### The formation energy, lattice parameter a and maximum zone-centre phonon frequency without LO shift of crystals of space group I4/mmm that contain hydrogen from calculation

The table below lists the formation energy, lattice parameter a and maximum zone-centre phonon frequency without LO shift of 10 crystals of space group I4/mmm that contain hydrogen, all calculated with PBEsol in the unnamed code.

```
crystal       formation energy (eV/atom)   a (Å)  max. phonon at Γ, no LO shift (cm⁻¹)
Ba8As4H2O                         -1.202  5.0109                                920.76
Ba8P4H2O                          -1.130  4.9661                                954.52
Ba2Fe2H2Se2O                      -0.881  4.1030                                882.63
ZrH2                              -0.674  3.5163                               1303.97
TiH2                              -0.599  3.1771                               1371.56
HfH2                              -0.581  3.4661                               1374.75
Ba2ZnH6                           -0.432  4.0114                               1374.51
Sr2ZnH6                           -0.424  3.8608                               1405.14
ZnPb2H6                            0.344  3.5577                               1309.02
ZnSn2H6                            0.358  3.4002                               1620.08
```

The maximum zone-centre phonon frequency without LO shift is highest for ZnSn2H6 (1620.08 cm⁻¹) and lowest for Ba2Fe2H2Se2O (882.63 cm⁻¹). The formation energy follows the maximum zone-centre phonon frequency without LO shift fairly well here. In most pairs of crystals, the one with the higher maximum zone-centre phonon frequency without LO shift also has the higher formation energy. One exception is worth pointing out: HfH2 has a higher maximum zone-centre phonon frequency without LO shift than ZnPb2H6 (1374.75 cm⁻¹ against 1309.02 cm⁻¹), but its formation energy is lower, -0.581 eV/atom compared with 0.344 eV/atom. A similar maximum zone-centre phonon frequency without LO shift does not guarantee a similar formation energy. ZrH2 has 1303.97 cm⁻¹ and ZnPb2H6 has 1309.02 cm⁻¹, yet their formation energy values are -0.674 eV/atom and 0.344 eV/atom.